### Distance to the site's neighbours, change in volume per atom and maximum atomic spin moment in a set of point defects in crystals that contain oxygen

All values in the table are calculated results: the distance to the site's neighbours, change in volume per atom and maximum atomic spin moment of 11 point defects in crystals that contain oxygen, obtained with r2SCAN in the unnamed code.

```
crystal,crystal structure,defect,mean distance to neighbours (Å),change in volume (%),max. spin moment of an atom (μB)
SnO2,Pbcn,12.5% Mn,1.9349,-3.0,2.67
CrReO4,P-43m,6.25% N,1.8279,-1.2,3.16
Ni3TeO6,R3,"Nb-doped, cell of 40 atoms",2.0046,-0.7,1.65
ScSbO4,I-4,6.25% F,2.1481,0.1,0.22
BaRuO3,P6_3/mmc,"Fe-doped, cell of 30 atoms",2.0269,0.7,3.79
LaInCu2O4,C2/m,"Hg-doped, cell of 32 atoms",2.5755,1.3,0.20
Ba2LaRuO6,P-1,"S-doped, cell of 40 atoms",2.3100,2.1,1.79
SiO2,P3_221,"Fe-doped, cell of 27 atoms",1.7595,2.6,3.11
GeO2,rutile,"Nb-doped, cell of 24 atoms",2.0081,3.8,0.53
LiNbO3,R3c,12.5% K,2.4946,3.9,0.82
VO2,rutile,6.25% Se,2.4481,13.9,1.14
```

Most of the time, the crystals whose maximum atomic spin moment is larger are the ones whose distance to the site's neighbours is smaller. One case that goes against this is Fe-doped BaRuO3 compared with SnO2 with 12.5% Mn. With a maximum atomic spin moment of 3.79 μB against 2.67 μB, Fe-doped BaRuO3 has the larger maximum atomic spin moment, but its distance to the site's neighbours of 2.0269 Å is larger than the 1.9349 Å of SnO2 with 12.5% Mn. Of all the crystals in the table, Hg-doped LaInCu2O4 has the largest distance to the site's neighbours (2.5755 Å) and Fe-doped SiO2 the smallest (1.7595 Å).